# Table of computed distance to the site's neighbours, change in volume per atom and density of states near the Fermi level for point defects in crystals that contain molybdenum

Calculations with SCAN in VASP provided the distance to the site's neighbours, change in volume per atom and density of states near the Fermi level of the 10 point defects in crystals that contain molybdenum collected in the following table.

| crystal | crystal structure | defect | mean distance to neighbours (Å) | change in volume (%) | DOS within 0.4 eV of the Fermi level (states/eV per atom) |
|---|---|---|---|---|---|
| AlWMo2 | Heusler | 25% Hg | 2.783 | 1.8 | 0.7 |
| ReMo3 | P4/mmm | 16.7% Ta | 2.718 | 1.4 | 0.6 |
| Ti3CoRuMo | P4mm | 16.7% Ta, +0.5% biaxial strain in the (001) plane | 2.707 | 0.4 | 0.6 |
| MoB2 | P6/mmm | Al-doped, cell of 24 atoms | 2.005 | 4.9 | 0.5 |
| VMo3N4 | P-3m1 | 25% F, −1% biaxial strain in the (0001) plane | 2.498 | 19.1 | 0.5 |
| TaMo2N3 | Pmm2 | 25% Nb | 2.212 | 0.2 | 0.4 |
| TlMo6Se8 | R-3 | Br-doped, cell of 30 atoms | 2.587 | 0.6 | 0.4 |
| MoP | P6_3/mmc | 25% S | 2.459 | 0.3 | 0.4 |
| TaMoN2 | P-3m1 | 25% C | 2.199 | 1.5 | 0.3 |
| MoO2 | P4_2/mnm | Ta-doped, cell of 24 atoms | 1.989 | 0.9 | 0.2 |

The values of the density of states near the Fermi level span the interval between 0.2 states/eV per atom, found for Ta-doped MoO2, and 0.7 states/eV per atom, found for AlWMo2 with 25% Hg. The table shows a tendency for the density of states near the Fermi level to increase along with the distance to the site's neighbours, such that crystals with a larger distance to the site's neighbours mostly have a higher density of states near the Fermi level.

Br-doped TlMo6Se8 and Al-doped MoB2 do not follow the tendency. The distance to the site's neighbours is 2.587 Å for Br-doped TlMo6Se8 and 2.005 Å for Al-doped MoB2, so larger for Br-doped TlMo6Se8, while the density of states near the Fermi level of Br-doped TlMo6Se8 (0.4 states/eV per atom) is lower than that of Al-doped MoB2 (0.5 states/eV per atom). For Al-doped MoB2 the distance to the site's neighbours is 2.005 Å and for Ta-doped MoO2 it is 1.989 Å, almost the same value, while the density of states near the Fermi level amounts to 0.5 states/eV per atom for the former and 0.2 states/eV per atom for the latter.